### Ionisation energy, electron affinity and band gap in films that contain antimony

Below are ionisation energy, electron affinity and band gap for 10 films that contain antimony. The values come from LDA calculations run in SIESTA. Before these calculations, all structures had been relaxed with r2SCAN.

```
crystal	crystal structure	film	ionisation energy (eV)	electron affinity (eV)	band gap (eV)
Sr2Ca2BiSbO(100)	I4mm	9.5 Å	2.4	1.9	0.5
ScNiSb(110)	half-Heusler	12.8 Å	3.8	3.7	0.2
Al2Ga3Sb4As(100)	Imm2	8.6 Å	4.8	4.2	0.5
GeSnSb2Te5(010)	Cm	6.2 Å	4.8	3.9	0.9
Ga2InSb3(100)	I-4m2	4.4 Å	4.8	4.0	0.8
AlGa2SbAs2(11-20)	P3m1	6.2 Å	5.1	4.9	0.3
Ga2InB2Sb5(11-20)	R3m	4.1 Å	5.2	4.0	1.1
Al5SbAs3P(11-20)	R3m	8.1 Å	5.2	4.2	1.0
AlGaSbAs(11-20)	P3m1	4.2 Å	5.4	3.8	1.6
Na3SbS4(001)	I-43m	7.1 Å	6.3	4.2	2.1
```

The table shows a tendency: a larger band gap goes mostly with a higher ionisation energy. The tendency does not always hold. For GeSnSb2Te5(010), the band gap is larger than for AlGa2SbAs2(11-20) (0.9 eV against 0.3 eV), and still its ionisation energy is lower (4.8 eV against 5.1 eV).